## Films that contain carbon: electron affinity, ionisation energy and band gap

Below are the electron affinity, ionisation energy and band gap of 8 films that contain carbon. All values were calculated with HSE06@PBE in GPAW 26.7.0. Before these calculations, the structures were relaxed with a different method, PBE.

| crystal | crystal structure | film | electron affinity (eV) | ionisation energy (eV) | band gap (eV) |
|---|---|---|---|---|---|
| HfC(110) | zinc blende | 7.1 Å | 2.70 | 3.731 | 1.032 |
| Al2TeC(11-20) | R3m | 9.2 Å | 3.69 | 4.910 | 1.216 |
| SnC(110) | zinc blende | 7.2 Å, H-capped | 2.18 | 5.046 | 2.864 |
| Li3LaSeC(11-20) | P3m1 | 8.1 Å | 1.84 | 3.601 | 1.758 |
| Al2CO(11-20) | P-6m2 | 6.9 Å | 2.63 | 5.861 | 3.227 |
| MgC2(001) | I4/mmm | 8.4 Å | 3.72 | 7.704 | 3.983 |
| BaCO3(11-20) | R3m | 8.1 Å | 1.00 | 6.445 | 5.446 |
| GeSiC2(110) | I-42d | 11.1 Å, H-capped | 2.42 | 5.366 | 2.947 |

BaCO3(11-20) has the largest band gap in the table, 5.446 eV, and HfC(110) has the smallest, 1.032 eV. As a tendency, the band gap increases with the ionisation energy, so crystals with a higher ionisation energy mostly show a larger band gap. Compared with Li3LaSeC(11-20), HfC(110) has a higher ionisation energy (3.731 eV against 3.601 eV) but a smaller band gap (1.032 eV against 1.758 eV), which runs against the trend.